## Change in volume per atom, substitution energy and distance to the site's neighbours across germanium-doped crystals that contain aluminium

Ran 9 germanium-doped crystals that contain aluminium in UPET with PET-MAD-S 1.6. The table lists the resulting change in volume per atom, substitution energy and distance to the site's neighbours.

| crystal | crystal structure | defect | change in volume (%) | substitution energy (eV) | mean distance to neighbours (Å) |
|---|---|---|---|---|---|
| Ti5Al2C3 | R-3m | Ge-doped, cell of 40 atoms | −0.451 | −0.41 | 2.96 |
| Zr6AlSn | Pm-3 | Ge-doped, cell of 32 atoms | −0.352 | −0.52 | 3.11 |
| Al4C3 | C2/m | Ge-doped, +1.2% biaxial strain in the (11-20) plane, cell of 28 atoms | −0.084 | 1.50 | 2.01 |
| AlOs2W | Heusler | Ge-doped, cell of 32 atoms | 0.114 | 2.30 | 2.65 |
| AlCo | CsCl type | Ge-doped, cell of 32 atoms | 0.215 | 1.15 | 2.43 |
| AlPt3 | Cu3Au type | Ge-doped, cell of 32 atoms | 0.226 | 1.94 | 2.77 |
| Al3As2P | Imm2 | Ge-doped, cell of 30 atoms | 0.425 | 2.12 | 2.40 |
| AlAs | NiAs type | Ge-doped, cell of 48 atoms | 0.467 | 1.35 | 2.68 |
| ZnAl2 | Immm | Ge-doped, cell of 27 atoms | 0.544 | 0.40 | 2.84 |

Trend: larger distance to the site's neighbours, lower substitution energy. It holds for most rows, not all. One case that does not fit: Ge-doped AlOs2W against Ge-doped Al4C3. The distance to the site's neighbours of Ge-doped AlOs2W is larger (2.65 Å against 2.01 Å). Its substitution energy is higher (2.30 eV against 1.50 eV). Ge-doped AlPt3 and Ge-doped AlCo are another exception. Ge-doped AlPt3 has the larger distance to the site's neighbours (2.77 Å against 2.43 Å), but its substitution energy is higher (1.94 eV against 1.15 eV).

Defect energies are for atoms exchanged with the pure elements. The defects carry no charge.